Calculated change in volume per atom and substitution energy for nitrogen-doped crystals that contain oxygen

Listed below are 11 nitrogen-doped crystals that contain oxygen with their change in volume per atom and substitution energy, all calculated in MACE 0.3.16 with MACE-MPA-0.

```
crystal	crystal structure	defect	change in volume (%)	substitution energy (eV)
LaTi2BiO6	R32	N-doped, cell of 30 atoms	-0.112	1.7
HfSiO	P4/nmm	N-doped, cell of 24 atoms	0.117	2.6
BaSrNb2O6	Fm-3m	N-doped, cell of 30 atoms	-0.056	2.7
RuO2	P4_2/mnm	N-doped, cell of 24 atoms	0.008	2.7
Sr2RuO4	I4/mmm	N-doped, cell of 35 atoms	0.776	3.9
Ca4P2O	I4/mmm	N-doped, cell of 35 atoms	0.235	4.1
Lu2TaNbO8	P2	N-doped, cell of 24 atoms	2.921	4.5
Ta2O5	Cmmm	N-doped, cell of 28 atoms	0.409	4.5
GdTaO4	C2/c	N-doped, cell of 24 atoms	0.339	4.7
La2MgHfO6	P2_1/c	N-doped, cell of 40 atoms	0.443	4.9
MgZnO2	Pm	N-doped, cell of 32 atoms	0.394	5.3
```

As a rule, the substitution energy is higher where the change in volume per atom is larger, with some exceptions. Compared with N-doped GdTaO4, N-doped Sr2RuO4 has the larger change in volume per atom (0.776 % against 0.339 %) and still the lower substitution energy (3.9 eV against 4.7 eV). Averaged over the 3 crystals that contain tantalum, the change in volume per atom is 1.223 %, against 0.226 % for the rest. All defects are treated as neutral. Their energies refer to atoms exchanged with the pure elements.